### Crystals with the rock-salt structure that contain selenium: volumes per atom

We consider 9 crystals with the rock-salt structure that contain selenium. Their volumes per atom, given in the table, are results of WC calculations carried out in SIESTA. The mean atomic mass requires no calculation of the kind described above, since it is fixed by the formula.

<table>
<tr><th>crystal</th><th>mean atomic mass (u)</th><th>volume per atom (Å³)</th></tr>
<tr><td>ZnSe</td><td>72.18</td><td>18.869</td></tr>
<tr><td>ScSe</td><td>61.96</td><td>20.040</td></tr>
<tr><td>MgSe</td><td>51.64</td><td>20.751</td></tr>
<tr><td>CdSe</td><td>95.69</td><td>22.229</td></tr>
<tr><td>GeSe</td><td>75.80</td><td>22.270</td></tr>
<tr><td>InSe</td><td>96.90</td><td>25.262</td></tr>
<tr><td>SnSe</td><td>98.84</td><td>26.982</td></tr>
<tr><td>PbSe</td><td>143.09</td><td>29.030</td></tr>
<tr><td>SrSe</td><td>83.30</td><td>29.919</td></tr>
</table>

A general tendency may be observed here: the higher the mean atomic mass, the larger, as a rule, the volume per atom. Consider, as a counterexample, ZnSe and MgSe. The mean atomic mass is 72.18 u for ZnSe and 51.64 u for MgSe, whereas the volume per atom is 18.869 Å³ and 20.751 Å³, so the volume per atom of ZnSe is smaller despite its higher mean atomic mass. The largest volume per atom in the table belongs to SrSe (29.919 Å³), the smallest to ZnSe (18.869 Å³). The volume per atom increases steadily along GeSe 22.270 Å³, SnSe 26.982 Å³, PbSe 29.030 Å³, where one element is replaced by the next one down its group.